We compute the band gap and ionisation energy of 16 films that contain tellurium with r2SCAN, using VASP, and collect the results in the table. The structures come from a prior relaxation with PBEsol.

```
crystal            crystal structure                    film  band gap (eV)  ionisation energy (eV)
Zn6Te5Se(100)                     C2                  12.7 Å           2.13                    5.46
Zn2Hg2TeS3(11-20)                  –  8 Å, Te at the surface           1.83                    5.64
MgCdTeS(11-20)                     –  8 Å, Te at the surface           1.78                    5.29
MgCd3Te2S2(11-20)                R3m                  10.8 Å           1.75                    5.67
CdTe(110)                zinc blende                  13.8 Å           1.73                    5.49
MgHgTeSe(11-20)                  R3m                   8.9 Å           1.61                    5.72
As2Te2S(010)                      Cm                   3.9 Å           1.49                    5.54
Cd2HgTe2Se(11-20)               P3m1                   9.0 Å           1.47                    5.48
NaBiTe2(11-20)                   R3m                   7.9 Å           1.23                    5.14
NaGaTe2(101)                  I4/mcm                  10.4 Å           1.19                    5.16
CdCu2SiTe4(100)                I-42m                  12.2 Å           0.69                    5.39
Ge2SnTe2Se(010)                   Cm                  10.4 Å           0.54                    4.65
PbTe(110)                  rock salt                  11.5 Å           0.45                    4.62
SnTe(001)                  rock salt                  18.9 Å           0.42                    4.03
Pb4Te2SeS(010)                  C2/m                  11.0 Å           0.41                    4.58
Sn4Pb2Te3Se3(110)               P2/m                  11.3 Å           0.37                    4.61
```

A larger band gap tends to go with a higher ionisation energy in this set. One exception involves Zn6Te5Se(100) and MgHgTeSe(11-20). The band gap of Zn6Te5Se(100) is larger (2.13 eV against 1.61 eV), but its ionisation energy is lower (5.46 eV against 5.72 eV). The table places MgHgTeSe(11-20) at the top in ionisation energy, with 5.72 eV, and SnTe(001) at the bottom, with 4.03 eV.